For 13 crystals of two elements, the formation energy and maximum atomic spin moment were calculated in GPAW 26.7.0 at the PBE level and are listed below.

```
crystal            formation energy (eV/atom)  max. spin moment of an atom (μB)
Al2Co (CdI2 type)                       −0.21                             0.607
CoRu (P4/mmm)                            0.17                             0.628
Ni3Pd2 (Immm)                            0.04                             0.817
Mn3Ge (P6_3/mmc)                        −0.05                             1.582
Co5Ru3 (Pmm2)                            0.10                             1.646
Co5Cu (P-3m1)                            0.05                             1.711
Co3Cu5 (P2/m)                            0.15                             1.744
CoRh (NiAs type)                         0.07                             1.955
MnP (NiAs type)                         −0.47                             1.959
FeCo9 (P-6m2)                            0.02                             2.376
Fe7Co (P2/m)                            −0.01                             2.468
Fe13Ni3 (P4/mmm)                         0.01                             2.642
MnAu (CsCl type)                        −0.04                             3.795
```

Of all entries, MnAu has the largest maximum atomic spin moment at 3.795 μB, while Al2Co has the smallest at 0.607 μB. There is no evident trend linking maximum atomic spin moment to formation energy in the data below. Mean maximum atomic spin moment: 2.495 μB for the 3 crystals that contain iron, 1.644 μB for all others.